Below you'll find the minimum direct gaps of 16 crystals that contain iodine. Everything was calculated in VASP at the r2SCAN level. The structures themselves were relaxed beforehand with PBE. The mean atomic mass is fixed by the formula alone and isn't an output of the calculations.

| crystal | minimum direct gap (eV) | mean atomic mass (u) |
|---|---|---|
| Cs5ICl4 (P4/mmm) | 4.601 | 93.33 |
| Rb5ICl4 (P4/mmm) | 4.431 | 69.60 |
| K5ICl4 (P4/mmm) | 4.409 | 46.42 |
| K3I2Br (P-3m1) | 4.397 | 75.17 |
| Cs4RbI3Br2 (P4/mmm) | 4.380 | 115.76 |
| GaI3O9 (P6_3) | 3.748 | 45.72 |
| Na6IClO2 (P4/mmm) | 2.545 | 33.23 |
| CsSnPbI5 (Fmmm) | 2.075 | 136.66 |
| Cs2Pb2I3Br3 (Pmm2) | 2.021 | 130.06 |
| BiSeI (Pnma) | 1.914 | 138.28 |
| CsPbI3 (cubic perovskite) | 1.802 | 144.16 |
| Mn2PI (Cm) | 1.329 | 66.94 |
| AgIO4 (I-42m) | 1.230 | 49.79 |
| K2SnI3Br3 (Fmm2) | 0.734 | 90.81 |
| Na2LiSbI6 (P4/m) | 0.321 | 93.61 |
| Rb2Sn2I3Cl3 (Pmmm) | 0.291 | 89.54 |

The largest minimum direct gap in the table belongs to Cs5ICl4, at 4.601 eV, and the smallest to Rb2Sn2I3Cl3, at 0.291 eV. As far as this table goes, mean atomic mass and minimum direct gap look unrelated. Averaged over the 3 crystals that contain tin, minimum direct gap comes to 1.033 eV. For all the others it's 2.856 eV. These calculations don't show which of the crystals can be made. A few of them are known only on paper.